**Values of defect formation energy and outward shift of the neighbours in a set of antimony vacancies**

For 6 antimony vacancies, the defect formation energy and outward shift of the neighbours were calculated with PBE+D3 using CP2K 2026.2, and the results are collected below.

| crystal | crystal structure | defect | defect formation energy (eV) | mean outward shift of neighbours (Å) |
|---|---|---|---|---|
| BiSbTe3 | – | Sb vacancy, sheet, cell of 19 atoms | 1.80 | 0.204 |
| Sb2Te3 | R-3m | Sb vacancy, +2% biaxial strain in the (0001) plane, cell of 34 atoms | 1.28 | 0.002 |
| InSb3Te6 | R3m | Sb vacancy (site 3 of 3), cell of 29 atoms | 1.65 | -0.033 |
| BiSb3Te6 | R3m | Sb vacancy (site 1 of 3), cell of 29 atoms | 1.85 | -0.033 |
| Ag3SbS3 | R3c | Sb vacancy, cell of 27 atoms | 3.03 | -0.147 |
| Al2GaInSb4 | Pmm2 | Sb vacancy (next to 2 Al and 2 In), cell of 31 atoms | 2.60 | -0.298 |

The outward shift of the neighbours is largest for the Sb vacancy in BiSbTe3, at 0.204 Å, and smallest for the Sb vacancy in Al2GaInSb4, at -0.298 Å. In most cases, the larger the outward shift of the neighbours, the lower the defect formation energy. The trend does not hold for the Sb vacancy in BiSbTe3 and the Sb vacancy in Sb2Te3, among others: the Sb vacancy in BiSbTe3 has the larger outward shift of the neighbours of the two (0.204 Å against 0.002 Å) but a higher defect formation energy (1.80 eV against 1.28 eV).